Calculated formation energy, minimum direct gap and mean nearest-neighbour distance across crystals that contain sodium

Here are 17 crystals that contain sodium with their formation energy, minimum direct gap and mean nearest-neighbour distance. None of these numbers were measured. They come from r2SCAN calculations run in VASP 6.6.1.

| crystal | structure | formation energy (eV/atom) | minimum direct gap (eV) | mean nearest-neighbour distance (Å) |
|---|---|---|---|---|
| NaLaZr2O6 | Imm2 | -3.51 | 4.35 | 2.15 |
| NaYCo4O8 | F-43m | -1.80 | 1.73 | 1.95 |
| Na3Sc3Ga2N6 | P-6 | -0.72 | 0.43 | 2.02 |
| NaLi2Sb | Heusler | -0.71 | 2.45 | 2.95 |
| CsNa2ScF6 | I4/m | -3.34 | 5.88 | 2.20 |
| NaCdSb | P4/nmm | -0.43 | 0.44 | 3.04 |
| NaLiY2Se4 | Cm | -1.96 | 1.93 | 2.80 |
| NaLiTe2 | P6_3/mmc | -0.82 | 0.45 | 3.00 |
| NaAsNF | R3m | -1.02 | 2.42 | 2.08 |
| KNa2BN2 | I4/mmm | -0.69 | 2.86 | 1.98 |
| NaMg4As2P | P4/mmm | -0.70 | 1.55 | 2.73 |
| NaTlS2 | R-3m | -0.69 | 1.22 | 2.77 |
| Na2WSnO6 | R-3 | -2.17 | 3.58 | 2.02 |
| KNaSe | half-Heusler | -1.23 | 2.57 | 3.16 |
| NaLaZrHfO6 | F-43m | -3.45 | 3.26 | 2.21 |
| K5NaSe3 | P-62m | -1.12 | 1.64 | 3.07 |
| Na2PtI6 | Fm-3m | -0.82 | 0.45 | 2.96 |

Sort the crystals by formation energy, and the minimum direct gap mostly falls as you go. The tendency does not hold for KNa2BN2 and K5NaSe3. With -0.69 eV/atom against -1.12 eV/atom, KNa2BN2 has the higher formation energy, but with 2.86 eV against 1.64 eV, its minimum direct gap is larger. The minimum direct gap ranges from 0.43 eV for Na3Sc3Ga2N6 up to 5.88 eV for CsNa2ScF6.